## Computed band gap, effective electron mass, volume per atom and effective hole mass of crystals that contain oxygen

The table lists the band gap, effective electron mass, volume per atom and effective hole mass of 6 crystals that contain oxygen, calculated with PBEsol+D3 in GPAW.

```
crystal,structure,band gap (eV),electron mass (mₑ),volume per atom (Å³),hole mass (mₑ)
LiSe2ClO2,Imm2,0.67,1.168,20.7,1.0
Au2O3,Fdd2,0.83,0.882,13.1,2.0
TeSO6,R-3,1.51,0.504,9.4,2.3
SO3,R-3c,1.87,0.602,7.7,1.8
Al3InO6,R3,3.73,0.359,9.4,2.2
MgO,rock salt,4.81,0.350,9.2,0.8
```

MgO has the largest band gap in the table, 4.81 eV, and LiSe2ClO2 the smallest, 0.67 eV. The table shows a tendency for the effective electron mass to decrease as the band gap increases. Compare SO3 with TeSO6: SO3 has the larger band gap (1.87 eV versus 1.51 eV) but the larger effective electron mass (0.602 mₑ versus 0.504 mₑ).

We expect the band gaps from PBEsol+D3 to fall below the measured ones, as they usually do.